Crystals of space group P3m1: volume per atom, longitudinal speed of sound, elastic constant C33 and elastic constant C44

Below are the volume per atom, longitudinal speed of sound, elastic constant C33 and elastic constant C44 for 18 crystals of space group P3m1. I computed every value with SevenNet-0 in SevenNet.

```
crystal     volume per atom (Å³)  longitudinal speed of sound (km/s)  C33 (GPa)  C44 (GPa)
Zn5PbTe6                   31.87                                 3.0       65.3        6.2
Hg2SeS                     28.95                                 2.8       69.5        8.6
Mn3TeS2                    25.28                                 4.4       80.3       14.3
AlGaInP3                   22.61                                 5.4      122.5       25.5
MgCd2CoO4                  14.55                                 4.9      145.7       18.3
MgNiCu                     13.71                                 5.1      190.7       46.5
TaNb3CN3                   13.66                                 5.7      333.6       14.1
Zr2NbMn8Al                 13.59                                 5.3      223.2       25.5
Al3AsN2                    13.52                                 6.9      293.8       30.3
Al3NiRhIr                  13.29                                 5.0      248.1       19.5
NiCu2Pt                    12.82                                 4.5      257.3       46.2
NiCuRh                     12.64                                 5.3      319.9       54.4
TiNb2Co8W                  12.47                                 5.3      295.5       33.9
CoNiRh                     12.26                                 5.8      403.0       58.1
Al2Ga3InN6                 12.02                                 7.4      321.3       75.0
ZrHfNbN3                   11.70                                 6.5      354.4      122.1
Fe2Co5Cu3                  11.27                                 4.4      225.2       29.6
MnFe2Co                    10.73                                 5.7      398.0       76.0
```

ZrHfNbN3 has the highest elastic constant C44 in the table (122.1 GPa), and Zn5PbTe6 has the lowest elastic constant C44 (6.2 GPa). The elastic constant C44 and the volume per atom tend to move in opposite directions in this table, although a few rows break the pattern.

One exception is NiCuRh: its elastic constant C44 is higher than that of Fe2Co5Cu3 (54.4 GPa against 29.6 GPa), yet its volume per atom is larger (12.64 Å³ against 11.27 Å³). MgNiCu and Al3NiRhIr also go against the trend. MgNiCu has the higher elastic constant C44 of the two (46.5 GPa against 19.5 GPa), but its volume per atom is larger than that of Al3NiRhIr (13.71 Å³ against 13.29 Å³). The 4 crystals that contain nitrogen have a mean elastic constant C44 of 60.4 GPa, the others one of 33.0 GPa. Some of these crystals exist only on paper, and nothing in these calculations tells me whether they can be made.